Crystals that contain magnesium: calculated band gaps

Using WC calculations run in Quantum ESPRESSO 7.5, the band gaps were determined for 17 crystals that contain magnesium. The results are shown below. The geometries were taken from an earlier relaxation with r2SCAN. The mean atomic mass listed in the table is obtained from the formula, not from the calculations.

| crystal | band gap (eV) | mean atomic mass (u) |
|---|---|---|
| Mg2Cd2HgTe2Se3 (P1) | 0.8 | 97 |
| MgZn5Te6 (P-31m) | 0.0 | 93 |
| MgZnTe2 (P-31m) | 0.0 | 86 |
| Y3Mg3Ag2Hg (Amm2) | 0.0 | 84 |
| Mg2Ge2Te3Se3 (Cm) | 0.0 | 81 |
| Mg5ZnTe6 (P-31m) | 0.0 | 79 |
| LiMgPdSn (F-43m) | 0.0 | 64 |
| MgZr (R-3m) | 0.0 | 58 |
| MgCdSi2As2P2 (C2) | 1.3 | 51 |
| Mg2TaN3 (C2/m) | 1.1 | 45 |
| MgCdSi2P4 (I-4) | 1.4 | 40 |
| MgTaVO6 (Cm) | 2.4 | 39 |
| LaMgScO4 (I4mm) | 2.7 | 39 |
| Mg4ZrSnO8 (P2/m) | 3.5 | 31 |
| MgGeO3 (Cmcm) | 2.9 | 29 |
| MgZnCo2F10 (C2) | 0.3 | 28 |
| Mg4SiGeO8 (P3m1) | 4.0 | 23 |

On the whole, the band gap runs against the mean atomic mass, with crystals of higher mean atomic mass mostly showing a smaller band gap. Comparing Mg2Cd2HgTe2Se3 with Mg5ZnTe6 shows a departure from the tendency: Mg2Cd2HgTe2Se3 has the higher mean atomic mass (97 u versus 79 u) but the larger band gap (0.8 eV versus 0.0 eV). Likewise, MgCdSi2P4 does not follow the tendency when set beside MgZnCo2F10. Its mean atomic mass of 40 u is higher than the 28 u of MgZnCo2F10, while its band gap, at 1.4 eV, is larger than the 0.3 eV of MgZnCo2F10. Taking the 5 crystals that contain oxygen as one group, their mean band gap comes to 3.1 eV, against 0.4 eV for all other crystals in the table. It should be kept in mind that such calculations say nothing about whether each of these crystals can be made. Some are known only on paper.